The table below lists the gap between filled and empty levels and outward shift of the neighbours of 11 point defects in crystals that contain oxygen, all of which I calculated with PBEsol in GPAW.

| crystal | crystal structure | defect | gap between filled and empty levels (eV) | mean outward shift of neighbours (Å) |
|---|---|---|---|---|
| GeSn3O8 | Immm | Sn vacancy (site 2 of 2), cell of 23 atoms | 0.000 | 0.08 |
| AlCuO2 | P6_3/mmc | Al-on-Cu antisite, cell of 32 atoms | 0.000 | 0.03 |
| AlInO2 | P6_3/mmc | In vacancy, cell of 31 atoms | 0.000 | 0.00 |
| BaSrZrGeO6 | F-43m | Sr vacancy, cell of 39 atoms | 0.000 | 0.10 |
| La2O3 | P-3m1 | La vacancy, cell of 29 atoms | 0.000 | 0.33 |
| W3MoO12 | P4mm | W vacancy (site 2 of 3), cell of 31 atoms | 0.000 | -0.37 |
| TiO2 | P4_2/mnm | Ti vacancy, cell of 23 atoms | 0.022 | 0.20 |
| WMoO6 | P4cc | Mo-on-W antisite, cell of 32 atoms | 0.647 | -0.01 |
| SrWO4 | I4_1/a | O vacancy, cell of 23 atoms | 1.708 | 0.02 |
| HfTi3O8 | Cmmm | Hf-on-Ti antisite (site 1 of 2), cell of 24 atoms | 2.178 | 0.09 |
| SnSiO4 | Cmmm | Sn-on-Si antisite, cell of 24 atoms | 2.322 | 0.17 |

No crystal here exceeds the outward shift of the neighbours of the La vacancy in La2O3, which is 0.33 Å, and none falls below that of the W vacancy in W3MoO12, which is -0.37 Å. Sorting the crystals by outward shift of the neighbours brings no clear order into their gap between filled and empty levels. I compared the 3 crystals that contain tungsten with the remainder. Their mean outward shift of the neighbours is -0.12 Å, that of the others 0.12 Å.